Calculated density, formation energy and volume per atom: crystals of space group P-6m2

The table below lists the density, formation energy and volume per atom of 8 crystals of space group P-6m2, calculated with PET-OMat-S in UPET. The mean atomic mass in the table is not a result of the calculations. It follows directly from the chemical formula.

| crystal | density (g/cm³) | mean atomic mass (u) | formation energy (eV/atom) | volume per atom (Å³) |
|---|---|---|---|---|
| Au3Sb | 14.585 | 178.17 | 0.122 | 20.28 |
| Ag3Rh | 10.610 | 106.63 | 0.128 | 16.69 |
| Rb4CuBiBr3 | 3.189 | 94.90 | -1.045 | 49.41 |
| V3Mn3SnPb | 9.037 | 80.44 | 0.131 | 14.78 |
| TaMo5N6 | 9.998 | 62.06 | -0.523 | 10.31 |
| Co3Ni | 9.068 | 58.87 | -0.005 | 10.78 |
| Mn3Fe3Si2 | 7.165 | 48.56 | -0.251 | 11.26 |
| Ti4MoN5 | 6.012 | 35.75 | -1.325 | 9.87 |

The volume per atom ranges from 9.87 Å³ for Ti4MoN5 to 49.41 Å³ for Rb4CuBiBr3. If you compare the mean atomic mass and the volume per atom column, you will see that a higher mean atomic mass mostly goes with a larger volume per atom. Not every pair fits. Take TaMo5N6 (mean atomic mass 62.06 u, volume per atom 10.31 Å³) and Mn3Fe3Si2 (mean atomic mass 48.56 u, volume per atom 11.26 Å³): TaMo5N6 has the higher mean atomic mass, yet its volume per atom is smaller.